The table lists minimum direct gaps for 9 crystals that contain germanium, calculated with HSE06@PBE in GPAW. These calculations use structures relaxed earlier with PBEsol. The mean atomic mass is not a calculated result. It follows from the formula.

```
crystal               mean atomic mass (u)  minimum direct gap (eV)
CsNaGeH6 (F-43m)                     26.06                    2.087
GeF2 (P4_12_12)                      36.88                    5.521
ZrSiGe4N8 (R3m)                      37.28                    3.053
HfSi2Ge4SnO16 (C2/m)                 37.49                    4.023
Si3Ge (R3)                           39.22                    1.358
GeSnO4 (Pnc2)                        42.56                    3.159
HfGe2N4 (R3m)                        54.25                    2.147
WGePbO6 (P2)                         62.18                    5.209
Os4Si3Ge (R3)                       114.73                    0.972
```

- In this set, mean atomic masses do not follow minimum direct gaps in any clear way.
- The mean minimum direct gap is 4.130 eV for the 3 crystals that contain oxygen and 2.523 eV for all others.
- At the top in minimum direct gap stands GeF2 with 5.521 eV, at the bottom Os4Si3Ge with 0.972 eV.